We have now calculated the formation energy and bulk modulus for 13 crystals of space group C2/m that contain aluminium, using SevenNet-0 in SevenNet 0.13.0, and the results are collected in the table.

```
crystal,formation energy (eV/atom),bulk modulus (GPa)
Zn2Al3,0.02,60
Al5NiCu4,-0.32,109
TaNbAl6,-0.37,128
Al5Ni4Cu,-0.57,134
Al5NiCu2Rh2,-0.63,133
Li3AlGa2S6,-0.99,52
Y6ScAlN8,-1.60,161
Sc2AlN3,-1.64,239
AlGaIn2Cd2O8,-1.75,141
Sc7AlN8,-1.84,192
Al3InO6,-2.60,139
Al4SnO8,-2.71,152
La2ScAlO6,-3.44,158
```

Of the crystals in the table, Zn2Al3 has the highest formation energy, at 0.02 eV/atom, and La2ScAlO6 the lowest, at -3.44 eV/atom. As a rough rule here, the higher the bulk modulus, the lower the formation energy.

The trend does not hold for Y6ScAlN8 compared with Al3InO6. With 161 GPa against 139 GPa, Y6ScAlN8 has the higher bulk modulus, but its formation energy of -1.60 eV/atom is higher than that of Al3InO6, which is -2.60 eV/atom. The same happens with Sc2AlN3 and Al4SnO8. At 239 GPa, Sc2AlN3 has the higher bulk modulus (152 GPa for Al4SnO8), and still its formation energy of -1.64 eV/atom is higher than the -2.71 eV/atom found for Al4SnO8.